### The shear modulus, density, Poisson's ratio and longitudinal speed of sound of crystals that contain sodium

The table below lists the shear modulus, density, Poisson's ratio and longitudinal speed of sound of 11 crystals that contain sodium, all calculated at the MACE-MPA-0 level with MACE.

| crystal | structure | shear modulus (GPa) | density (g/cm³) | Poisson's ratio | longitudinal speed of sound (km/s) |
|---|---|---|---|---|---|
| NaLaHf2O6 | Cmmm | 88.8 | 7.57 | 0.264 | 6.05 |
| NaLaRu2O6 | P4/mmm | 47.4 | 6.11 | 0.374 | 6.21 |
| NaZr2BiO6 | R3 | 56.6 | 5.96 | 0.281 | 5.59 |
| NaSbO3 | cubic perovskite | 99.6 | 5.13 | 0.226 | 7.41 |
| Na2LaNdO4 | I-4m2 | 42.1 | 5.03 | 0.292 | 5.34 |
| BaNaCuO2 | C2/c | 15.2 | 4.74 | 0.352 | 3.75 |
| NaScSn2O6 | C2/m | 38.9 | 4.52 | 0.227 | 4.93 |
| Na2NbSbO6 | R3 | 34.2 | 4.37 | 0.287 | 5.12 |
| Na2MgSiO4 | C222_1 | 32.4 | 2.51 | 0.293 | 6.64 |
| Na3BrCl2 | P-6m2 | 7.7 | 2.42 | 0.331 | 3.55 |
| Na2Mg2SbP | Cm | 12.1 | 2.34 | 0.304 | 4.28 |

At 7.57 g/cm³, the density of NaLaHf2O6 is the highest in the table, whereas that of Na2Mg2SbP, at 2.34 g/cm³, is the lowest. A higher shear modulus tends to accompany a higher density in this table. Compare NaSbO3 with NaLaRu2O6. With 99.6 GPa against 47.4 GPa, NaSbO3 has a higher shear modulus, yet its density of 5.13 g/cm³ is lower than the 6.11 g/cm³ of NaLaRu2O6. Averaged over the 3 crystals that contain lanthanum, the density is 6.24 g/cm³, compared with 4.00 g/cm³ for the others.